Computed mean nearest-neighbour distance and surface energy across films that contain gallium

This page gives calculated mean nearest-neighbour distance and surface energy for 14 films that contain gallium. The calculations were done in the chgnet package at the CHGNet 0.3.0 level.

```
crystal             crystal structure    film  mean nearest-neighbour distance (Å)  surface energy (J/m²)
GaBi(110)                 zinc blende  13.4 Å                               2.7765                    0.2
ScAlGaN3(110)                    I4mm   6.5 Å                               2.0301                    0.4
AlGa4As4P(010)                     Cm   4.0 Å                               2.3751                    0.3
ScGaO3(100)                      Pnma   8.1 Å                               1.9575                    1.0
Al2GaB3P3N3(10-10)               P31m  14.3 Å                               1.7548                    0.5
GaIn3P4(010)                       Cm   6.1 Å                               2.4356                    0.2
AlGa2SbAs2(010)                  Imm2  18.8 Å                               2.5011                    0.3
Cs2GaAgF6(110)                  Fm-3m  12.7 Å                               2.1886                    0.2
MnGaGe(001)                    P4/nmm   5.9 Å                               2.5270                    0.2
GaIn2Sb2N(100)                  I-4m2   8.2 Å                               2.4113                    0.2
AlGaSbP(11-20)                   P3m1   4.1 Å                               2.4070                    0.3
GaMo4S8(001)                    F-43m   9.8 Å                               2.3283                    0.3
V4GaS8(001)                     F-43m   4.8 Å                               2.2657                    0.2
NbGaO4(001)                      C2/m  12.6 Å                               1.9118                    0.4
```

There is a rough trend that the mean nearest-neighbour distance is smaller where the surface energy is higher. AlGa2SbAs2(010) and Cs2GaAgF6(110) go the other way. Although the surface energy of AlGa2SbAs2(010) (0.3 J/m²) is higher than that of Cs2GaAgF6(110) (0.2 J/m²), the mean nearest-neighbour distance of AlGa2SbAs2(010) (2.5011 Å) is larger than that of Cs2GaAgF6(110) (2.1886 Å). The largest mean nearest-neighbour distance in the table belongs to GaBi(110) (2.7765 Å), the smallest mean nearest-neighbour distance to Al2GaB3P3N3(10-10) (1.7548 Å).